Table of surface energy and mean nearest-neighbour distance for films with (110) faces that contain iron

Listed below are 10 films with (110) faces that contain iron with their surface energy and mean nearest-neighbour distance, as calculated with PET-OMat-S in UPET 0.3.1.

| crystal | crystal structure | film | surface energy (J/m²) | mean nearest-neighbour distance (Å) |
|---|---|---|---|---|
| Fe2NiPt(110) | Pmmm | 6.3 Å | 1.898 | 2.505 |
| Fe2Ni(110) | I4/mmm | 7.0 Å | 2.483 | 2.460 |
| FeNi3B2(110) | Fmm2 | 7.2 Å | 2.321 | 2.023 |
| Fe2NiCu(110) | P4/mmm | 7.1 Å | 2.170 | 2.462 |
| Fe2Co(110) | Cmme | 4.6 Å | 2.571 | 2.385 |
| TaFeSb(110) | half-Heusler | 4.2 Å | 1.766 | 2.398 |
| TiVMnFe(110) | P4mm | 6.1 Å | 2.643 | 2.435 |
| Fe3Co2Ni(110) | P4/mmm | 8.1 Å | 2.079 | 2.404 |
| MnFe3(110) | P4/mmm | 5.9 Å | 2.516 | 2.419 |
| FeCo2Ge(110) | Heusler | 6.1 Å | 1.610 | 2.434 |

The surface energy ranged from 1.610 J/m² for FeCo2Ge(110) to 2.643 J/m² for TiVMnFe(110). Sorting the crystals by surface energy left their values of mean nearest-neighbour distance without any clear pattern.